The table lists the change in volume per atom and substitution energy of 14 point defects in crystals that contain copper, calculated with r2SCAN+SOC in the unnamed code.

| crystal | crystal structure | defect | change in volume (%) | substitution energy (eV) |
|---|---|---|---|---|
| Cu2ZnSnS4 | I-4 | Re-doped, cell of 32 atoms | 2.59 | 3.3 |
| Cu4SeO | P-43m | Br-doped, cell of 24 atoms | 1.55 | 2.2 |
| LaCuO3 | R-3c | Ag-doped, cell of 40 atoms | 2.32 | 2.2 |
| In2CuAsSe2 | I-4m2 | Sb-doped, cell of 30 atoms | 1.42 | 1.5 |
| Cu2S | Cmcm | As-doped, cell of 24 atoms | 0.69 | 1.2 |
| Al3Cu2 | P-3m1 | Si-doped, cell of 30 atoms | -0.27 | 1.1 |
| BaCu6As2 | P4/mmm | Ge-doped, cell of 36 atoms | 0.15 | 0.9 |
| ZnCu2GeSe4 | I-42m | In-doped, cell of 32 atoms | 2.59 | 0.8 |
| Cu2HgSiTe4 | I-42m | Ge-doped, cell of 40 atoms | 0.48 | 0.0 |
| CuAu | P4/mmm | Pt-doped, cell of 32 atoms | -0.47 | -0.3 |
| Cu2HgGeS4 | Pmn2_1 | Si-doped, cell of 32 atoms | -0.93 | -0.9 |
| Cu2HgSnTe4 | I-42m | Na-doped, cell of 32 atoms | 0.49 | -0.9 |
| Cu2ZnSnSe4 | I-42m | Li-doped, cell of 40 atoms | 0.49 | -1.8 |
| KCuH3 | I4/mcm | Y-doped, cell of 40 atoms | -3.51 | -2.3 |

Ordered by substitution energy, the crystals fall roughly into the same order of change in volume per atom. Sb-doped In2CuAsSe2 is an exception: its substitution energy is higher than that of In-doped ZnCu2GeSe4 (1.5 eV against 0.8 eV), yet its change in volume per atom is smaller (1.42 % against 2.59 %). Averaged over the 3 crystals that contain zinc, the change in volume per atom is 1.89 %, against 0.17 % for the rest. Each defect is neutral, and its energy counts atoms as exchanged with the pure elements.